**Calculated elastic constant C12 and shear modulus of crystals of space group Pm-3m**

Below are 9 crystals of space group Pm-3m. Their elastic constant C12 and shear modulus come from calculations with AM05 in VASP 6.6.1.

```
crystal  C12 (GPa)  shear modulus (GPa)
TaV3C4      128.20                  230
TaMo3C4     162.06                  196
LaB6         25.45                  134
BaB6         25.83                  133
CaB6          8.37                   84
La3ZrO       49.15                   33
Sb           16.97                   24
Bi           10.37                   17
Sn           17.13                   13
```

In most cases, a higher elastic constant C12 goes with a higher shear modulus. There may be exceptions. Compare Sn with CaB6. The elastic constant C12 is higher for Sn (17.13 GPa) than for CaB6 (8.37 GPa). But the shear modulus of Sn (13 GPa) is lower than that of CaB6 (84 GPa). La3ZrO and LaB6 do not follow the trend either. The shear modulus of La3ZrO (33 GPa) is lower than the shear modulus of LaB6 (134 GPa). This is even though the elastic constant C12 of La3ZrO (49.15 GPa) is higher than that of LaB6 (25.45 GPa). TaMo3C4 has the highest elastic constant C12 in the table, at 162.06 GPa. CaB6 has the lowest elastic constant C12, at 8.37 GPa.